The following table holds 8 crystals of three elements. For each of them the minimum direct gap and density were calculated with r2SCAN+SOC, and the program used was the unnamed code.

| crystal | minimum direct gap (eV) | density (g/cm³) |
|---|---|---|
| SrBi2O6 (P-31m) | 2.0 | 6.9 |
| CsCu2I3 (Cmcm) | 2.3 | 5.0 |
| CuScO2 (R-3m) | 2.5 | 4.6 |
| Al3Ga5N8 (P3m1) | 3.0 | 5.1 |
| ScNbO4 (P2/c) | 4.0 | 4.8 |
| SrTiO3 (R-3) | 4.1 | 4.6 |
| ZrSi2O6 (C222) | 5.8 | 2.6 |
| HfSiO4 (I4_1/amd) | 6.4 | 7.0 |

We find no clear connection between the minimum direct gap and the density of these crystals. Of all the crystals in the table, HfSiO4 has the largest minimum direct gap, 6.4 eV, and SrBi2O6 the smallest, 2.0 eV.